Degree of spin polarisation near the Fermi level and maximum atomic spin moment of crystals of space group F-43m

Below are the degree of spin polarisation near the Fermi level and maximum atomic spin moment for 7 crystals of space group F-43m. I computed every value with PBE in SIESTA 5.4.2. I used structures relaxed beforehand with PBEsol.

| crystal | degree of spin polarisation (%) | max. spin moment of an atom (μB) |
|---|---|---|
| BaHfMnWO6 | 21.4 | 3.91 |
| Fe2NiSi | 48.7 | 2.63 |
| TiCo4W | 5.1 | 0.14 |
| MnNiRhSn | 33.0 | 3.77 |
| NaLaTaFeO6 | 8.2 | 3.90 |
| ScHfFe4 | 18.7 | 1.75 |
| BaMnWSiO6 | 5.8 | 3.87 |

Sorting by the maximum atomic spin moment does not bring the degree of spin polarisation near the Fermi level into any recognisable order. I split the table: the 3 crystals that contain tungsten average 10.8 % in degree of spin polarisation near the Fermi level, the remaining ones 27.1 %.

Not all of these crystals are known to be makeable. Calculations like these cannot settle that, and some exist only on paper.